### Distance to the site's neighbours and maximum atomic spin moment of point defects in crystals that contain bismuth, calculated values

This brief covers 11 point defects in crystals that contain bismuth. Their distance to the site's neighbours and maximum atomic spin moment, as listed in the table, were calculated with PBE in VASP.

| crystal | crystal structure | defect | mean distance to neighbours (Å) | max. spin moment of an atom (μB) |
|---|---|---|---|---|
| BiTeI | – | 25% Si, sheet | 3.0427 | 0.2 |
| NaBiTeSe | P3m1 | Co-doped, cell of 32 atoms | 2.7014 | 2.0 |
| BiSbSe3 | – | 25% Mn, sheet | 2.6452 | 3.7 |
| AlFeBi2O6 | R3 | Pb-doped, cell of 30 atoms | 2.5680 | 3.9 |
| Li2NbBiO6 | R-3 | 16.7% P | 2.4122 | 0.3 |
| AlBi3O6 | R3 | Ge-doped, cell of 30 atoms | 2.3328 | 0.3 |
| LiScBi2O7 | C2 | 14.3% N | 2.2295 | 0.7 |
| K2BiSbO6 | R3 | Sn-doped, cell of 40 atoms | 2.1139 | 0.1 |
| ScFeBi2O6 | R3 | Ni-doped, cell of 40 atoms | 2.0250 | 3.9 |
| LuBi2ClO4 | P4/mmm | 25% Ti | 1.9527 | 0.7 |
| ScFe2BiO6 | R3 | Al-doped, cell of 40 atoms | 1.8723 | 3.8 |

The largest distance to the site's neighbours in the table belongs to BiTeI with 25% Si (3.0427 Å). The smallest belongs to Al-doped ScFe2BiO6 (1.8723 Å). Comparing maximum atomic spin moment with distance to the site's neighbours across the table reveals no clear trend. The 8 crystals that contain oxygen have a mean distance to the site's neighbours of 2.1883 Å, compared with 2.7964 Å for the rest.